**Calculated density and minimum optical phonon frequency of crystals that contain nitrogen**

For 9 crystals that contain nitrogen, we calculated density and minimum optical phonon frequency with MACE-MPA-0 in MACE. The results are in the table. Mean atomic masses come from the formulas, not from the calculations.

| crystal | structure | mean atomic mass (u) | density (g/cm³) | min. optical phonon at Γ (cm⁻¹) |
|---|---|---|---|---|
| ZrHfRuN3 | P-3m1 | 68.8 | 10.0 | -306 |
| TaCrN2 | P4/mmm | 65.2 | 11.1 | -99 |
| HfNb3N4 | I4/mmm | 64.2 | 9.5 | -119 |
| VSb3N5 | Cm | 54.0 | 5.5 | 39 |
| Hf3Si3N8 | R3 | 52.3 | 7.5 | 79 |
| Ga3BP3N | Cm | 40.9 | 4.2 | 75 |
| ScAlFe4N2 | P-6m2 | 40.4 | 6.1 | 36 |
| Ge3N4 | P31c | 39.1 | 5.1 | 114 |
| KTiCuN2 | P-4m2 | 35.7 | 3.7 | 81 |

A higher mean atomic mass tends to go with a lower minimum optical phonon frequency. Hf3Si3N8 and ScAlFe4N2 break the trend. With 52.3 u, the mean atomic mass of Hf3Si3N8 is higher than the 40.4 u of ScAlFe4N2. The minimum optical phonon frequency of Hf3Si3N8 is higher, though: 79 cm⁻¹ against 36 cm⁻¹. In minimum optical phonon frequency, ZrHfRuN3 sits at the bottom with -306 cm⁻¹. Ge3N4 sits at the top with 114 cm⁻¹. The table lists phonon frequencies. A negative entry is an imaginary frequency. It shows that the structure is not stable in this form.